Crystals of space group C2/m that contain sulfur: density, longitudinal speed of sound and band gap

Calculated density, longitudinal speed of sound and band gap (method PBEsol, code unnamed) are tabulated for 11 crystals of space group C2/m that contain sulfur.

```
crystal	density (g/cm³)	longitudinal speed of sound (km/s)	band gap (eV)
Ca2Mg4TeS5	3.159	6.2	1.583
Y2Si2S7	2.917	5.2	1.322
Na2In3AgS6	4.754	4.6	0.798
NaIn3Ag2S6	5.471	4.4	0.296
Sn5PbS6	5.733	4.2	0.000
Ca2Mg4Te3S3	3.853	4.5	1.399
CdPb5S6	7.511	3.6	0.659
YS2	3.826	5.5	1.694
AlGa2Cu3S6	4.061	5.1	0.653
CdSn5S6	5.365	4.2	0.000
V2NiS4	4.880	6.6	0.000
```

Density and longitudinal speed of sound mostly move in opposite directions in this set. The trend does not hold for V2NiS4 compared with Y2Si2S7. With a density of 4.880 g/cm³ against 2.917 g/cm³, V2NiS4 still has the higher longitudinal speed of sound, 6.6 km/s against 5.2 km/s. Of all entries, the longitudinal speed of sound is highest for V2NiS4, at 6.6 km/s, and lowest for CdPb5S6, at 3.6 km/s.